## Volume per atom, density and formation energy of crystals of three elements

Each of the 10 crystals of three elements in the table was calculated with AM05 using SIESTA, and the columns give their volume per atom, density and formation energy.

| crystal | volume per atom (Å³) | density (g/cm³) | formation energy (eV/atom) |
|---|---|---|---|
| BaTiO3 (R3m) | 12.889 | 6.01 | -3.2639 |
| BaSbBr (Fdd2) | 38.431 | 4.88 | -1.1010 |
| Hf4CN (I-4m2) | 15.677 | 13.06 | -1.0551 |
| AlMoN2 (P3m1) | 11.087 | 5.65 | -0.7764 |
| ZrMo5N6 (C2/m) | 10.218 | 8.87 | -0.7227 |
| TaWN (P3m1) | 12.620 | 16.61 | -0.5456 |
| CdHgS2 (F-43m) | 24.999 | 6.26 | -0.5315 |
| In2TeS2 (I4_1md) | 32.477 | 4.31 | -0.4695 |
| AlIn3Au2 (Cmmm) | 21.975 | 9.64 | -0.2055 |
| AlIn3Ni2 (Cmmm) | 18.096 | 7.48 | -0.0824 |

The formation energy ranges from -3.2639 eV/atom for BaTiO3 to -0.0824 eV/atom for AlIn3Ni2. The formation energy does not follow the volume per atom in any recognisable way here. Taking the 3 crystals that contain indium as one group and the rest as another, the mean formation energy comes to -0.2525 eV/atom and -1.1423 eV/atom.